Grüneisen parameter, linear thermal expansion coefficient at 300 K and Young's modulus of crystals of space group R32

For 7 crystals of space group R32, the table gives the Grüneisen parameter, linear thermal expansion coefficient at 300 K and Young's modulus, as calculated with PET-OMAD-S in UPET.

| crystal | Grüneisen parameter at 300 K | linear thermal expansion at 300 K (×10⁻⁶/K) | Young's modulus (GPa) |
|---|---|---|---|
| Mo3PC2 | 1.494 | 4.76 | 418.42 |
| Ni3S2 | 1.506 | 10.10 | 157.15 |
| TaV2N3 | 1.560 | 5.40 | 539.67 |
| Mo3P2C | 1.574 | 5.50 | 342.87 |
| TaNb2N3 | 1.661 | 5.41 | 477.25 |
| Ni3Se2 | 1.662 | 12.30 | 136.14 |
| TaW2N3 | 1.999 | 6.17 | 409.71 |

Crystals with a higher Young's modulus mostly have a smaller linear thermal expansion coefficient at 300 K. Counterexample: TaV2N3 and Mo3PC2. Young's modulus: 539.67 GPa and 418.42 GPa. Linear thermal expansion coefficient at 300 K: 5.40 ×10⁻⁶/K and 4.76 ×10⁻⁶/K. So TaV2N3 has the higher Young's modulus and yet the larger linear thermal expansion coefficient at 300 K. Young's modulus: maximum 539.67 GPa (TaV2N3), minimum 136.14 GPa (Ni3Se2).